Bulk modulus, density and shear modulus across crystals that contain nickel, calculated values

I ran PBEsol calculations in VASP 6.6.1 for 12 crystals that contain nickel and collected their bulk modulus, density and shear modulus in the table below.

| crystal | structure | bulk modulus (GPa) | density (g/cm³) | shear modulus (GPa) |
|---|---|---|---|---|
| FeNiPt2 | Pmmm | 239.70 | 15.98 | 105 |
| Al4NiPt3 | Im-3m | 193.76 | 11.33 | 44 |
| NiBi | NiAs type | 105.67 | 11.78 | 44 |
| NiAs2O6 | P-31m | 171.67 | 5.77 | 91 |
| GaNi2Bi | Pmc2_1 | 112.22 | 10.36 | 40 |
| CoNiPt2 | I4/mmm | 253.45 | 16.37 | 117 |
| Sr2NiCuP2 | P-6m2 | 80.04 | 5.04 | 48 |
| TiNi2Sn | Heusler | 174.24 | 8.57 | 42 |
| NiRu3 | Pmm2 | 317.88 | 11.84 | 153 |
| TaInNi2 | Heusler | 196.04 | 12.09 | 61 |
| NiSi | Pnma | 184.27 | 6.10 | 84 |
| ScNiP | half-Heusler | 142.54 | 5.05 | 77 |

In general, a higher bulk modulus goes with a higher density in this set, with some exceptions. One exception is NiSi: its bulk modulus is higher than that of NiBi (184.27 GPa against 105.67 GPa), yet its density is lower (6.10 g/cm³ against 11.78 g/cm³). Taking only the 3 crystals that contain platinum, I get a mean density of 14.56 g/cm³, compared with 8.51 g/cm³ for all other entries.